The following table holds mean nearest-neighbour distance, effective hole mass and band gap of 10 crystals that contain sulfur, as computed with PBE in VASP 6.6.1.

| crystal | structure | mean nearest-neighbour distance (Å) | hole mass (mₑ) | band gap (eV) |
|---|---|---|---|---|
| Zn6SeS5 | P3m1 | 2.365 | 0.42 | 1.470 |
| ZnSn2S3 | P3m1 | 2.524 | 0.50 | 0.985 |
| Zn3TeSeS | Imm2 | 2.474 | 0.23 | 0.981 |
| TiPbSO2 | Amm2 | 2.131 | 0.26 | 1.276 |
| MgIn4CdS8 | F-43m | 2.564 | 1.17 | 1.361 |
| MgZn2CdSe2S2 | P-42m | 2.459 | 0.37 | 1.467 |
| Ga2Tl2Te3S | Cmcm | 2.728 | 0.55 | 0.584 |
| Na2Bi2SeS3 | Imm2 | 2.838 | 0.16 | 0.797 |
| NaAu3S2 | C2/m | 2.428 | 1.87 | 1.099 |
| Mg2Zn2SeS3 | P3m1 | 2.419 | 0.43 | 1.765 |

The band gap and the mean nearest-neighbour distance tend to move in opposite directions: a larger band gap usually comes with a smaller mean nearest-neighbour distance. Not every pair follows the pattern. For MgIn4CdS8 and Zn3TeSeS, the band gaps are 1.361 eV and 0.981 eV, so MgIn4CdS8 has the larger band gap, yet the mean nearest-neighbour distances are 2.564 Å and 2.474 Å, and the mean nearest-neighbour distance of MgIn4CdS8 is the larger one. For the mean nearest-neighbour distance, Na2Bi2SeS3 leads the table with 2.838 Å, and TiPbSO2 comes last with 2.131 Å.

Calculations of this kind leave open whether every crystal here can be made. Some of them exist only on paper.